Here are 7 films that contain tungsten. For each one the table gives the density of states near the Fermi level and work function. These are calculated values, from r2SCAN runs in VASP. The calculations used structures already relaxed with a different method, PBEsol.

```json
[
  {"crystal": "WMo(001)", "crystal structure": "P2_1/m", "film": "5.1 Å", "DOS within 0.2 eV of the Fermi level (states/eV per atom)": 0.954, "work function (eV)": 4.332},
  {"crystal": "TaW(100)", "crystal structure": "–", "film": "11 Å, W at the surface", "DOS within 0.2 eV of the Fermi level (states/eV per atom)": 0.882, "work function (eV)": 4.043},
  {"crystal": "VW2Si6(001)", "crystal structure": "Immm", "film": "4.8 Å", "DOS within 0.2 eV of the Fermi level (states/eV per atom)": 0.849, "work function (eV)": 4.963},
  {"crystal": "TaWSi2Ge2(010)", "crystal structure": "Amm2", "film": "4.6 Å", "DOS within 0.2 eV of the Fermi level (states/eV per atom)": 0.728, "work function (eV)": 4.498},
  {"crystal": "NbW2Mo(010)", "crystal structure": "Cmm2", "film": "9.0 Å", "DOS within 0.2 eV of the Fermi level (states/eV per atom)": 0.690, "work function (eV)": 4.677},
  {"crystal": "WMoSi4(110)", "crystal structure": "Cmme", "film": "3.9 Å", "DOS within 0.2 eV of the Fermi level (states/eV per atom)": 0.605, "work function (eV)": 5.042},
  {"crystal": "HfWO4(010)", "crystal structure": "Cmmm", "film": "3.5 Å", "DOS within 0.2 eV of the Fermi level (states/eV per atom)": 0.441, "work function (eV)": 4.700}
]
```

Crystals with a larger work function tend to have a lower density of states near the Fermi level. The rule is not strict. Compare VW2Si6(001) and NbW2Mo(010). VW2Si6(001) has the larger work function, 4.963 eV against 4.677 eV. But its density of states near the Fermi level, 0.849 states/eV per atom, is higher than the 0.690 states/eV per atom of NbW2Mo(010). Take the averages. The 3 crystals that contain silicon come to 4.834 eV in work function, and the rest to 4.438 eV.